Listed below are 10 arsenic-doped crystals. For each, the distance to the site's neighbours and substitution energy were calculated with PBE+D3(BJ), using GPAW.

```
crystal   crystal structure                                                                defect  mean distance to neighbours (Å)  substitution energy (eV)
Ga2SeS                 P3m1                                            As-doped, cell of 32 atoms                             2.40                       1.6
NbWTeS3                P3m1                                            As-doped, cell of 24 atoms                             2.57                       1.9
TaMoSe3S               P3m1                                            As-doped, cell of 24 atoms                             2.57                       1.3
WTeS                   P3m1                                            As-doped, cell of 36 atoms                             2.57                       0.3
WMoTe2S2               P3m1                                            As-doped, cell of 24 atoms                             2.57                       0.4
TiS2              CdI2 type                                            As-doped, cell of 27 atoms                             2.57                       2.0
TaSe2              P6_3/mmc                                            As-doped, cell of 24 atoms                             2.58                       1.7
ZrHfS4                P-3m1  As-doped, +1.5% biaxial strain in the (0001) plane, cell of 24 atoms                             2.69                       2.9
ZrTiS4                P-3m1                                            As-doped, cell of 24 atoms                             2.70                       2.5
ZrMoS4                P-6m2                                            As-doped, cell of 24 atoms                             2.77                       2.5
```

As-doped ZrMoS4 has the largest distance to the site's neighbours, with 2.77 Å. As-doped Ga2SeS has the smallest, with 2.40 Å. In most cases, the crystal with the larger distance to the site's neighbours also has the higher substitution energy. Some pairs break this pattern. As-doped WTeS and As-doped Ga2SeS go against this tendency. As-doped WTeS has the larger distance to the site's neighbours of the two (2.57 Å against 2.40 Å). Yet its substitution energy is lower (0.3 eV against 1.6 eV). The 3 crystals that contain zirconium have a mean distance to the site's neighbours of 2.72 Å. The other crystals have a mean of 2.55 Å.

The defects carry no charge. Atoms are exchanged with the pure elements in the energy calculation.